## Phosphorus vacancies: defect formation energy and outward shift of the neighbours

VASP calculations with PBEsol supplied the defect formation energy and outward shift of the neighbours of the 12 phosphorus vacancies tabulated below.

| crystal | crystal structure | defect | defect formation energy (eV) | mean outward shift of neighbours (Å) |
|---|---|---|---|---|
| AgPS3 | C2/m | P vacancy, cell of 29 atoms | 1.827 | −0.4 |
| AlIn4P5 | R3m | P vacancy (site 3 of 5), cell of 29 atoms | 2.408 | −0.3 |
| In2AsP | P-4m2 | P vacancy, cell of 31 atoms | 2.546 | −0.3 |
| In6AsP5 | C222 | P vacancy (site 2 of 3), cell of 23 atoms | 2.385 | −0.2 |
| GaInP2 | R3m | P vacancy (next to 1 Ga and 3 In), cell of 27 atoms | 2.172 | −0.2 |
| Al4GaP5 | Cm | P vacancy (site 2 of 5), cell of 29 atoms | 4.010 | −0.2 |
| Al2GaInP4 | R3m | P vacancy (next to 1 Al and 3 In), cell of 31 atoms | 2.218 | −0.2 |
| Al5InP6 | P3m1 | P vacancy (site 5 of 6), cell of 47 atoms | 3.939 | −0.2 |
| AlP | Pa-3 | P vacancy, cell of 31 atoms | 2.243 | −0.2 |
| TaWMo4P6 | Pmm2 | P vacancy (site 3 of 4), cell of 23 atoms | 3.498 | 0.0 |
| CaCuP | P6_3/mmc | P vacancy, cell of 23 atoms | 3.840 | 0.1 |
| SnP3 | R-3m | P vacancy, cell of 31 atoms | 1.198 | 0.1 |

No clear relation between outward shift of the neighbours and defect formation energy appears in this table. Between the P vacancy in SnP3, at 1.198 eV, and the P vacancy in Al4GaP5, at 4.010 eV, lie all other defect formation energies of the table. The defects are neutral, and their energies are for atoms exchanged with the pure elements.